**Maximum zone-centre phonon frequency without LO shift, density and lattice parameter a for a set of crystals of space group Fm-3m that contain tungsten**

The maximum zone-centre phonon frequency without LO shift, density and lattice parameter a in the following table are calculated values. They were obtained with PBEsol in GPAW 26.7.0 for 6 crystals of space group Fm-3m that contain tungsten. The column with the mean atomic mass was not calculated in the simulations but taken from the formula of each crystal.

| crystal | max. phonon at Γ, no LO shift (cm⁻¹) | density (g/cm³) | mean atomic mass (u) | a (Å) |
|---|---|---|---|---|
| AgW3 | 167 | 17.190 | 164.85 | 6.34 |
| NiW3 | 193 | 17.414 | 152.55 | 6.15 |
| TaW3 | 205 | 18.916 | 183.12 | 6.36 |
| NbW3 | 246 | 16.682 | 161.11 | 6.35 |
| V3W | 287 | 10.210 | 84.17 | 6.03 |
| WMoO6 | 1023 | 5.718 | 46.97 | 7.59 |

The maximum zone-centre phonon frequency without LO shift ranges from 167 cm⁻¹ for AgW3 to 1023 cm⁻¹ for WMoO6. The maximum zone-centre phonon frequency without LO shift and the density tend to move in opposite directions in this table, although not every pair of crystals follows the pattern. Not every pair fits. Take TaW3 (maximum zone-centre phonon frequency without LO shift 205 cm⁻¹, density 18.916 g/cm³) and AgW3 (maximum zone-centre phonon frequency without LO shift 167 cm⁻¹, density 17.190 g/cm³): TaW3 has the higher maximum zone-centre phonon frequency without LO shift, yet its density is higher.